# Calculated mean nearest-neighbour distance, lattice parameter b and minimum direct gap for crystals of space group Pm that contain nitrogen

Calculations with LDA in CP2K 2026.2 provide the mean nearest-neighbour distance, lattice parameter b and minimum direct gap of 17 crystals of space group Pm that contain nitrogen, which are given in the table below.

| crystal | mean nearest-neighbour distance (Å) | b (Å) | minimum direct gap (eV) |
|---|---|---|---|
| AlBN2 | 1.52 | 2.76 | 3.3 |
| GaInB2N4 | 1.61 | 2.74 | 0.8 |
| Sc2GaBN4 | 1.78 | 3.01 | 1.8 |
| GaIn2BN4 | 1.80 | 3.18 | 0.8 |
| Y2GaBN4 | 1.81 | 3.25 | 1.8 |
| GaAlN2 | 1.89 | 3.12 | 3.1 |
| Al2GaAsN4 | 1.90 | 3.08 | 1.3 |
| Al2GaInN4 | 1.91 | 3.20 | 1.8 |
| AlGa5N6 | 1.92 | 3.15 | 2.2 |
| Sc2GaAsN4 | 1.93 | 3.14 | 1.3 |
| AlGa4In3N8 | 1.95 | 3.27 | 0.9 |
| Y2GaAsN4 | 1.99 | 3.54 | 0.9 |
| MgGaInSnN4 | 2.01 | 3.34 | 0.7 |
| AlIn3N4 | 2.01 | 3.39 | 0.5 |
| Sc2GaInN4 | 2.02 | 3.42 | 1.8 |
| YMgGaSnN4 | 2.03 | 3.40 | 1.0 |
| ScIn3N4 | 2.11 | 3.51 | 0.8 |

The mean nearest-neighbour distance is largest for ScIn3N4, at 2.11 Å, and smallest for AlBN2, at 1.52 Å. A tendency can be seen in the table: a larger mean nearest-neighbour distance mostly comes with a larger lattice parameter b. An exception is Sc2GaAsN4. Its mean nearest-neighbour distance of 1.93 Å exceeds the 1.81 Å of Y2GaBN4, but its lattice parameter b, 3.14 Å, is smaller than that of Y2GaBN4, 3.25 Å.